The table below lists the transverse speed of sound, Young's modulus and static permittivity of 13 crystals of four elements, all calculated at the PBEsol level with the unnamed plane-wave code.

\begin{tabular}{lrrrr}
\hline
crystal & structure & transverse speed of sound (km/s) & Young's modulus (GPa) & static relative permittivity \\
\hline
Mg2Zn2CdTe5 & I-4m2 & 1.785 & 42 & 10.1 \\
MgCdSeS & Cm & 1.969 & 43 & 8.5 \\
CuSeCN & P6\_3mc & 2.033 & 41 & 5.8 \\
Mg2CdSeS2 & Cmc2\_1 & 2.183 & 45 & 7.8 \\
Y2ScAg3O6 & C2/m & 2.408 & 93 & 11.7 \\
LiAl3As2Se2 & P-4m2 & 2.632 & 64 & 9.3 \\
ScAlSb2O6 & R3m & 2.785 & 109 & 15.3 \\
Zr2Si3GeO12 & P2 & 2.813 & 65 & 6.3 \\
ZnAlPSe & R3m & 3.077 & 96 & 10.3 \\
Sr2ZrPdO6 & Fm-3m & 3.890 & 234 & 33.0 \\
YSc2Ga2N5 & R-3m & 3.927 & 235 & 48.2 \\
Sc2AlIn2N5 & R-3m & 4.380 & 300 & 36.2 \\
Mg2SiGeN4 & I-4 & 4.767 & 222 & 9.2 \\
\hline
\end{tabular}

The static permittivity ranges from 5.8 for CuSeCN to 48.2 for YSc2Ga2N5. In most cases, the crystal with the higher static permittivity of a given pair is also the one with the higher Young's modulus. The tendency does not hold for Mg2Zn2CdTe5 and Zr2Si3GeO12. Although the static permittivity of Mg2Zn2CdTe5 is higher (10.1 as against 6.3), its Young's modulus of 42 GPa is lower than the 65 GPa of Zr2Si3GeO12. Another case of this kind concerns Y2ScAg3O6 and Mg2SiGeN4. Although the static permittivity of Y2ScAg3O6 is higher (11.7, as opposed to 9.2 for Mg2SiGeN4), its Young's modulus is lower, namely 93 GPa against 222 GPa. A similar static permittivity does not guarantee a similar Young's modulus: LiAl3As2Se2 (9.3) and Mg2SiGeN4 (9.2) have Young's moduli of 64 GPa and 222 GPa respectively.